### Calculated minimum direct gap and density of crystals of four elements

The minimum direct gap and density reported here for 6 crystals of four elements are calculated values. I obtained them with r2SCAN, as implemented in VASP 6.6.1, and list them in the table.

| crystal | structure | minimum direct gap (eV) | density (g/cm³) |
|---|---|---|---|
| Zn2Hg2SeS3 | P3m1 | 0.587 | 6.231 |
| Sr2TlAsI2 | P-6m2 | 0.705 | 5.116 |
| ZrTiPb2O6 | I4/m | 2.663 | 8.187 |
| Zr2HfTiO8 | P-1 | 2.924 | 6.124 |
| Sc3Al3Ga2N8 | P3m1 | 3.180 | 3.988 |
| Mg2ZrTiO6 | I4mm | 3.643 | 3.499 |

I find the highest density for ZrTiPb2O6 (8.187 g/cm³) and the lowest density for Mg2ZrTiO6 (3.499 g/cm³). I observe a general tendency for the minimum direct gap to be smaller in crystals whose density is higher, with some exceptions. An exception is ZrTiPb2O6: its density of 8.187 g/cm³ is higher than that of Zn2Hg2SeS3 (6.231 g/cm³), but its minimum direct gap is larger, 2.663 eV compared with 0.587 eV. I find a clear difference in minimum direct gap between Zn2Hg2SeS3 and Zr2HfTiO8, 0.587 eV against 2.924 eV, even though their densities are close at 6.231 g/cm³ and 6.124 g/cm³.